In this table you will find 13 point defects in crystals that contain barium. I computed their defect formation energy, maximum shift of a host atom and maximum gap near the Fermi level with r2SCAN, running the unnamed code.

```
crystal      crystal structure                                               defect  defect formation energy (eV)  max. shift of a host atom (Å)  max. gap near the Fermi level (eV)
Ba2ZrSnO6                Fm-3m                  Sn-on-Zr antisite, cell of 40 atoms                          5.88                          0.019                               3.570
BaO                  NiAs type                          O vacancy, cell of 35 atoms                          0.66                          0.088                               2.560
Ba2ZrTiO6                 Pmm2                  Zr-on-Ti antisite, cell of 40 atoms                         -0.88                          0.146                               2.894
Ba2CaWO6                  I4/m                         Ca vacancy, cell of 39 atoms                         10.08                          0.185                               3.404
Ba2AlSbO6               P4/mmm  O vacancy (next to 1 Al and 1 Sb), cell of 29 atoms                          3.15                          0.279                               2.041
Ba2TaBiO6                  R-3                  Ta-on-Bi antisite, cell of 40 atoms                         -1.94                          0.316                               2.047
BaSr2Ti3O9               P-3m1           Ti vacancy (site 1 of 2), cell of 29 atoms                         15.84                          0.345                               1.373
Ba2LaTaO6                  R-3                    Li interstitial, cell of 31 atoms                          1.92                          0.530                               4.250
Ba3SrMo4O16                 P1                     O interstitial, cell of 25 atoms                          1.15                          0.782                               3.417
Ba3In2SeO5              P4/mmm                    Ba interstitial, cell of 34 atoms                          4.30                          1.164                               1.308
Ba2ZnAsN                P2_1/m                    As interstitial, cell of 31 atoms                          1.63                          1.609                               0.994
BaZrS3                    Pnma                         Zr vacancy, cell of 39 atoms                          7.70                          1.881                               1.187
Ba2TiPbO6                 P4mm                     F interstitial, cell of 31 atoms                         -0.35                          1.897                               0.450
```

The maximum gap near the Fermi level ranges from 0.450 eV for the F interstitial in Ba2TiPbO6 up to 4.250 eV for the Li interstitial in Ba2LaTaO6. Where the maximum shift of a host atom is larger, the maximum gap near the Fermi level is mostly smaller. Compare the Li interstitial in Ba2LaTaO6 and the O vacancy in BaO. The maximum shift of a host atom is 0.530 Å for the Li interstitial in Ba2LaTaO6 and 0.088 Å for the O vacancy in BaO, the maximum gap near the Fermi level 4.250 eV and 2.560 eV. Here the crystal with the larger maximum shift of a host atom has the larger maximum gap near the Fermi level, contrary to the trend. The defect energies refer to neutral defects, with atoms taken from or given to the pure elements.